The volume per atom, density and elastic constant C13 of crystals of four elements

The volume per atom, density and elastic constant C13 of 17 crystals of four elements were calculated with PET-OMAD-S by means of UPET. The values are reported in the table below. It should be borne in mind that the mean atomic mass is determined by the chemical formula alone and was not calculated.

```
crystal	structure	volume per atom (Å³)	density (g/cm³)	C13 (GPa)	mean atomic mass (u)
MgCdHgTe3	P3m1	34.1	5.85	27	120
Mg2BeHg2Te5	R3m	31.6	5.77	28	110
MgPbTeSe	P3m1	34.4	5.28	18	110
MgHgTeSe	R3m	30.5	5.87	28	108
Zn2InAuSe4	I-42m	24.6	6.39	54	95
CuGe4Te2Se3	R3m	21.8	6.45	40	85
TaGaGeC	R3m	16.8	8.29	115	84
Ga5InSbAs5	P3m1	24.6	5.40	29	80
NbW3Si7Ge	I4mm	13.8	9.16	96	76
KLiMgTe2	I-4m2	29.9	3.61	9	65
BaLaAl2Si2	P6/mmm	25.0	4.28	25	64
NbVSiC	R3m	12.6	6.08	144	46
Na2WSnO6	R-3	11.8	6.27	88	44
Al2SbP2N	I-4m2	18.1	3.84	80	42
Sc3Ga3WO12	R3	10.8	5.84	120	38
LiPtClO6	P312	10.6	5.83	19	37
KLi3H8N4	I-4	10.4	1.24	7	8
```

In general, a higher density is accompanied by a higher elastic constant C13, although the relation is not strict. An exception is provided by MgCdHgTe3 and Al2SbP2N. The density is higher for MgCdHgTe3, at 5.85 g/cm³ compared with 3.84 g/cm³, yet the elastic constant C13 of MgCdHgTe3 is lower, at 27 GPa compared with 80 GPa.

CuGe4Te2Se3 and Sc3Ga3WO12 constitute a further case in which the tendency is not obeyed. Despite the higher density of CuGe4Te2Se3 (6.45 g/cm³, as against 5.84 g/cm³), the elastic constant C13 calculated for CuGe4Te2Se3, 40 GPa, is lower than the 120 GPa of Sc3Ga3WO12. Averaged over the 3 crystals that contain tungsten, the elastic constant C13 amounts to 101 GPa. For the rest of the table the corresponding mean is 44 GPa. A nearly equal density is found for MgCdHgTe3 (5.85 g/cm³) and Sc3Ga3WO12 (5.84 g/cm³), whereas the elastic constant C13 is 27 GPa for the former and 120 GPa for the latter. Among the crystals listed, NbVSiC has the highest elastic constant C13, at 144 GPa, whereas the lowest elastic constant C13, 7 GPa, belongs to KLi3H8N4.